**A table of densities of states near the Fermi level for crystals that contain silicon**

For 19 crystals that contain silicon, the densities of states near the Fermi level were calculated with BLYP, using VASP 6.6.1, and are given below. Keep in mind where the structures come from. They were relaxed earlier with PBEsol. A note on the mass column. No calculation is needed for it. It comes from the chemical formula alone.

| crystal | mean atomic mass (u) | DOS within 0.2 eV of the Fermi level (states/eV per atom) |
|---|---|---|
| SiGeP2 (Cm) | 40.67 | 0.20 |
| ZrTiSi2 (P2_1/m) | 48.82 | 0.30 |
| SiGe3Sn2 (P3m1) | 80.57 | 0.04 |
| Pt6Si2Ge (P-62m) | 144.36 | 0.21 |
| VSi2 (Fddd) | 35.70 | 0.50 |
| ZrSi3Ge2C2 (R3m) | 43.10 | 0.38 |
| SnGeSiC (R3m) | 57.86 | 0.04 |
| ZrTi2MoSi4 (Pmmm) | 49.41 | 0.55 |
| Fe2Si (P6_3/mmc) | 46.59 | 0.98 |
| TiSiGe (F222) | 49.53 | 0.36 |
| HfSi2 (Fddd) | 78.22 | 0.30 |
| ZrTiSiGe (Pmmm) | 59.95 | 0.51 |
| ZrHfSi2 (P2_1/m) | 81.47 | 0.24 |
| LaRu2Si2 (I4/mmm) | 79.44 | 0.43 |
| LaMnSi2 (Cmcm) | 62.50 | 0.46 |
| ZrSi2 (Fddd) | 49.13 | 0.34 |
| ZrTaSi2 (P2_1/m) | 82.09 | 0.45 |
| TiSi2 (Fddd) | 34.68 | 0.37 |
| ZrNbSi2 (P2_1/m) | 60.08 | 0.48 |

Look at the density of states near the Fermi level and mean atomic mass columns side by side. No clear trend appears in this set. Look at the 7 crystals that contain germanium. On average their density of states near the Fermi level is 0.25 states/eV per atom. For all the others it is 0.45 states/eV per atom. Calculations of this kind do not tell us whether all of these crystals can be made. Some exist only on paper.